This screening covered 7 crystals of space group P-62m. Their c-axis phonon-limited resistivity at 300 K and density of states near the Fermi level were computed with PBEsol in the unnamed plane-wave code and are collected in the table.

```
crystal   c-axis phonon-limited resistivity at 300 K (μΩ cm)  DOS within 0.2 eV of the Fermi level (states/eV per atom)
InAg5                                                   3.47                                                      0.278
InCu5                                                   3.49                                                      0.302
Ti2Si                                                  12.93                                                      0.569
Ti6SiGe2                                               13.15                                                      0.549
Ni6SiGe2                                               13.21                                                      0.319
Zr2Si                                                  24.37                                                      0.788
Mo2Si                                                  38.56                                                      0.603
```

At the two ends of the c-axis phonon-limited resistivity at 300 K range stand Mo2Si, at the top with 38.56 μΩ cm, and InAg5, at the bottom with 3.47 μΩ cm. Where the c-axis phonon-limited resistivity at 300 K is higher, the density of states near the Fermi level is usually higher too.

The trend has exceptions. Ni6SiGe2 has a higher c-axis phonon-limited resistivity at 300 K than Ti2Si (13.21 μΩ cm against 12.93 μΩ cm), yet its density of states near the Fermi level, 0.319 states/eV per atom, is lower than that of Ti2Si, 0.569 states/eV per atom. With almost equal c-axis phonon-limited resistivity at 300 K, 13.15 μΩ cm for Ti6SiGe2 and 13.21 μΩ cm for Ni6SiGe2, the two crystals still differ clearly in density of states near the Fermi level: 0.549 states/eV per atom and 0.319 states/eV per atom.